**Calculated substitution energy and maximum gap near the Fermi level of point defects in crystals that contain zinc**

For 11 point defects in crystals that contain zinc, the table gives the substitution energy and maximum gap near the Fermi level, as calculated with PBEsol in the unnamed code.

| crystal | crystal structure | defect | substitution energy (eV) | max. gap near the Fermi level (eV) |
|---|---|---|---|---|
| ZnSnP2 | I-42d | Cr-doped, cell of 32 atoms | 1.1 | 0.324 |
| MgZn3O4 | Cm | Mn-doped, −2.4% biaxial strain in the (11-20) plane, cell of 32 atoms | 0.6 | 0.342 |
| ZnCu2GeS4 | Pmn2_1 | P-doped, cell of 32 atoms | 1.2 | 0.456 |
| Zn2GaAgSe4 | I-42m | Cl-doped, cell of 32 atoms | 0.8 | 0.553 |
| ZnSiP2 | I-42d | Sb-doped, cell of 40 atoms | 3.3 | 0.594 |
| Zn2CdHgS4 | P3m1 | Cu-doped, cell of 32 atoms | 1.6 | 0.680 |
| MgZn5O6 | P3m1 | Al-doped, cell of 36 atoms | -2.7 | 0.843 |
| Zn2CdS3 | I-4m2 | Cl-doped, cell of 30 atoms | 1.2 | 1.455 |
| ZnAlGaO4 | Imma | In-doped, cell of 28 atoms | 2.1 | 2.453 |
| ScZnAlO4 | R3m | In-doped, −3% biaxial strain in the (0001) plane, cell of 28 atoms | 2.0 | 2.515 |
| ZnI2 | – | Br-doped, sheet, cell of 36 atoms | -0.4 | 2.764 |

Substitution energy and maximum gap near the Fermi level appear unrelated in these data. Substitution energy: maximum 3.3 eV (Sb-doped ZnSiP2), minimum -2.7 eV (Al-doped MgZn5O6).

The energies below are for neutral defects, with the pure elements as the source and sink of exchanged atoms.